Calculated defect formation energy, maximum shift of a host atom and density of states near the Fermi level of point defects in crystals that contain aluminium

For 8 point defects in crystals that contain aluminium, the defect formation energy, maximum shift of a host atom and density of states near the Fermi level were calculated with PBEsol, using VASP 6.6.1, and are collected in the table.

| crystal | crystal structure | defect | defect formation energy (eV) | max. shift of a host atom (Å) | DOS within 0.4 eV of the Fermi level (states/eV per atom) |
|---|---|---|---|---|---|
| Ti2NbAl5 | Pmm2 | Nb-on-Al antisite (site 2 of 5), cell of 32 atoms | 0.9 | 0.1 | 0.585 |
| Hf4Al2CN | P-3m1 | Hf vacancy (next to 3 C), cell of 31 atoms | 5.9 | 0.1 | 0.463 |
| Al4CuRu | P4/mmm | Ru vacancy, cell of 23 atoms | 2.5 | 0.1 | 0.410 |
| Ti5AlSiC3 | R3m | C vacancy (site 1 of 3), cell of 39 atoms | 2.4 | 0.1 | 0.400 |
| Al3Ni2Cu | P4mm | Ni-on-Cu antisite, cell of 24 atoms | −0.3 | 0.1 | 0.368 |
| AlGaAu | I-4m2 | Ga-on-Au antisite, +4.5% biaxial strain in the (001) plane, cell of 24 atoms | 1.1 | 0.1 | 0.296 |
| AlGaAsN | P3m1 | As vacancy, cell of 35 atoms | 0.1 | 0.4 | 0.140 |
| Al2Ga2PN3 | P3m1 | N-on-P antisite, cell of 32 atoms | −2.3 | 0.2 | 0.051 |

The highest defect formation energy in the table is found for the Hf vacancy in Hf4Al2CN (5.9 eV), the lowest for the N-on-P antisite in Al2Ga2PN3 (−2.3 eV). In general, the defect formation energy is higher where the density of states near the Fermi level is higher. An exception is seen for the Nb-on-Al antisite in Ti2NbAl5 and the Ru vacancy in Al4CuRu: the Nb-on-Al antisite in Ti2NbAl5 has the higher density of states near the Fermi level of the two (0.585 states/eV per atom against 0.410 states/eV per atom), yet its defect formation energy is lower (0.9 eV against 2.5 eV).